Films with (100) faces: minimum direct gap and ionisation energy

We calculate the minimum direct gap and ionisation energy of 13 films with (100) faces. We use PBEsol and run the calculations in VASP. The table below shows the results. PBE provides the relaxed structures. The calculations here start from them.

```json
[
  {"crystal": "KClO3(100)", "crystal structure": "Pnma", "film": "13.8 Å", "minimum direct gap (eV)": 5.34, "ionisation energy (eV)": 6.5},
  {"crystal": "Si3Ge2Sn(100)", "crystal structure": "Imm2", "film": "8.1 Å, H-capped", "minimum direct gap (eV)": 0.80, "ionisation energy (eV)": 4.5},
  {"crystal": "Al3AsP2(100)", "crystal structure": "I-4m2", "film": "7.9 Å", "minimum direct gap (eV)": 1.63, "ionisation energy (eV)": 5.6},
  {"crystal": "Al3B2P5(100)", "crystal structure": "Imm2", "film": "3.6 Å", "minimum direct gap (eV)": 1.80, "ionisation energy (eV)": 5.7},
  {"crystal": "Zn4CdTe5(100)", "crystal structure": "I-4m2", "film": "8.9 Å", "minimum direct gap (eV)": 1.53, "ionisation energy (eV)": 5.2},
  {"crystal": "ZrO2(100)", "crystal structure": "Pca2_1", "film": "13.3 Å", "minimum direct gap (eV)": 3.59, "ionisation energy (eV)": 7.2},
  {"crystal": "ZnCd2Se3(100)", "crystal structure": "I-4m2", "film": "8.5 Å", "minimum direct gap (eV)": 1.36, "ionisation energy (eV)": 5.7},
  {"crystal": "RbCuTe(100)", "crystal structure": "P4/nmm", "film": "11.8 Å", "minimum direct gap (eV)": 0.58, "ionisation energy (eV)": 2.9},
  {"crystal": "Sn2SeS(100)", "crystal structure": "Pmn2_1", "film": "8.2 Å", "minimum direct gap (eV)": 1.00, "ionisation energy (eV)": 5.1},
  {"crystal": "AlGa2SbAs2(100)", "crystal structure": "I-4m2", "film": "8.4 Å", "minimum direct gap (eV)": 0.75, "ionisation energy (eV)": 4.8},
  {"crystal": "Zn5TeS4(100)", "crystal structure": "I-4m2", "film": "7.9 Å", "minimum direct gap (eV)": 1.33, "ionisation energy (eV)": 5.1},
  {"crystal": "Al2Ga3P5(100)", "crystal structure": "I-4m2", "film": "7.8 Å", "minimum direct gap (eV)": 1.72, "ionisation energy (eV)": 5.5},
  {"crystal": "Ta2O5(100)", "crystal structure": "Cmmm", "film": "7.7 Å", "minimum direct gap (eV)": 3.10, "ionisation energy (eV)": 6.5}
]
```

The minimum direct gap of KClO3(100) is 5.34 eV. This is the largest value here. The smallest value belongs to RbCuTe(100), at 0.58 eV. The ionisation energy and the minimum direct gap tend to rise together. A higher ionisation energy usually goes with a larger minimum direct gap. Al2Ga3P5(100) has an ionisation energy of 5.5 eV and a minimum direct gap of 1.72 eV. ZnCd2Se3(100) has a higher ionisation energy, 5.7 eV. Its minimum direct gap, 1.36 eV, is nonetheless smaller. This pair goes against the trend. Group the crystals. Those that contain oxygen (3 of them) average 4.01 eV in minimum direct gap. The remaining ones average 1.25 eV.